Calculated gap between filled and empty levels and substitution energy for lead-doped crystals that contain oxygen

The table lists gap between filled and empty levels and substitution energy for 11 lead-doped crystals that contain oxygen. All values were calculated at the r2SCAN level with VASP.

| crystal | crystal structure | defect | gap between filled and empty levels (eV) | substitution energy (eV) |
|---|---|---|---|---|
| BaBiO3 | R-3 | Pb-doped, cell of 30 atoms | 0.00 | 0.458 |
| AlAgO2 | Pna2_1 | Pb-doped, cell of 32 atoms | 0.00 | 7.125 |
| Y2O3 | Ia-3 | Pb-doped, cell of 40 atoms | 0.36 | 7.761 |
| GaCuSiO4 | Cc | Pb-doped, cell of 42 atoms | 0.00 | 0.370 |
| Sc2AlInO6 | R3 | Pb-doped, cell of 40 atoms | 0.43 | 7.011 |
| ZnGa2O4 | spinel | Pb-doped, cell of 28 atoms | 0.00 | 4.771 |
| Cs4AgAu3O4 | Fmm2 | Pb-doped, cell of 36 atoms | 0.58 | 0.720 |
| Ca2NbBiO6 | Amm2 | Pb-doped, cell of 40 atoms | 3.42 | 4.105 |
| Sc3GaO6 | R-3 | Pb-doped, cell of 40 atoms | 0.42 | 8.277 |
| Zn3Al2SnO8 | Cm | Pb-doped, cell of 28 atoms | 0.00 | 7.520 |
| GaAgO2 | Pna2_1 | Pb-doped, cell of 32 atoms | 0.00 | 3.428 |

The highest substitution energy in the table is that of Pb-doped Sc3GaO6 (8.277 eV), the lowest that of Pb-doped GaCuSiO4 (0.370 eV). No clear dependence of substitution energy on gap between filled and empty levels is apparent in these data. Crystals that contain aluminium (3 entries) have a mean substitution energy of 7.219 eV, the others one of 3.736 eV.

Neutral defects only. Atoms added or removed are exchanged with the pure elements.